For 9 crystals that contain oxygen I give here the net spin moment per atom and density of states near the Fermi level. The values come from my own calculations with LDA+U, run in GPAW. Before these calculations I relaxed the crystal structures with a different method, PBE. Mean atomic masses are taken from the formula of each crystal. They are not calculated results.

\begin{tabular}{lrrrr}
\hline
crystal & structure & net moment per atom (μB) & DOS within 0.2 eV of the Fermi level (states/eV per atom) & mean atomic mass (u) \\
\hline
FeRuSb2O6 & R3 & 0.40 & 0.5 & 49.64 \\
LaCoSO2 & Pmm2 & 0.42 & 0.3 & 52.38 \\
Li4MnCuO4 & P2/m & 0.51 & 0.3 & 21.02 \\
RuBiO3 & R3m & 0.00 & 0.7 & 71.61 \\
LaTiFe2O6 & P3m1 & 0.90 & 0.2 & 39.45 \\
TlCuC2O6 & R-3 & 0.04 & 0.4 & 38.79 \\
TiVO4 & Cmmm & 0.17 & 0.4 & 27.13 \\
Li4FeCuO4 & P2/m & 0.48 & 0.1 & 21.11 \\
LaTiBi2O6 & P3m1 & 0.09 & 0.4 & 70.07 \\
\hline
\end{tabular}

I see a general tendency for the density of states near the Fermi level to be lower in crystals whose net spin moment per atom is larger. The tendency does not hold for FeRuSb2O6 and TlCuC2O6: with 0.40 μB the net spin moment per atom of FeRuSb2O6 is larger than the 0.04 μB of TlCuC2O6, while the density of states near the Fermi level of FeRuSb2O6, 0.5 states/eV per atom, is higher than that of TlCuC2O6, 0.4 states/eV per atom. Taking only the 3 crystals that contain iron, I get a mean net spin moment per atom of 0.59 μB. For the rest the mean is 0.20 μB.